Change in volume per atom and distance to the site's neighbours of point defects in crystals that contain platinum: calculated values

The table lists the calculated change in volume per atom and distance to the site's neighbours of 11 point defects in crystals that contain platinum. All values were obtained with HSE06 in the unnamed plane-wave code.

```
crystal  crystal structure                      defect  change in volume (%)  mean distance to neighbours (Å)
Pt3Sn4                R-3m                      25% Pb                  3.03                             2.93
In2Pt         antifluorite  Al-doped, cell of 24 atoms                  1.40                             2.87
Ag3Pt           Cu3Au type  Ir-doped, cell of 32 atoms                 -0.25                             2.86
TiPt3           Cu3Au type  Mn-doped, cell of 32 atoms                  0.19                             2.78
Pt2Si               I4/mmm  Sn-doped, cell of 24 atoms                  2.61                             2.76
AlPt3               I4/mcm  Ga-doped, cell of 32 atoms                  0.20                             2.76
CuPt7                Fm-3m  Pd-doped, cell of 32 atoms                 -0.10                             2.75
AlPt2                 Pnma  Sn-doped, cell of 24 atoms                  2.24                             2.75
PtMo3                Pm-3n  Ni-doped, cell of 32 atoms                 -0.83                             2.70
PtTe2            CdI2 type  Fe-doped, cell of 27 atoms                 -1.40                             2.57
AlPt                 P2_13  Ni-doped, cell of 64 atoms                 -0.45                             2.57
```

The change in volume per atom ranges from -1.40 % for Fe-doped PtTe2 to 3.03 % for Pt3Sn4 with 25% Pb. In most cases, a larger change in volume per atom goes with a larger distance to the site's neighbours. Sn-doped AlPt2 and Ir-doped Ag3Pt depart from this tendency. The change in volume per atom of Sn-doped AlPt2 is larger (2.24 % against -0.25 %), but its distance to the site's neighbours is smaller (2.75 Å against 2.86 Å).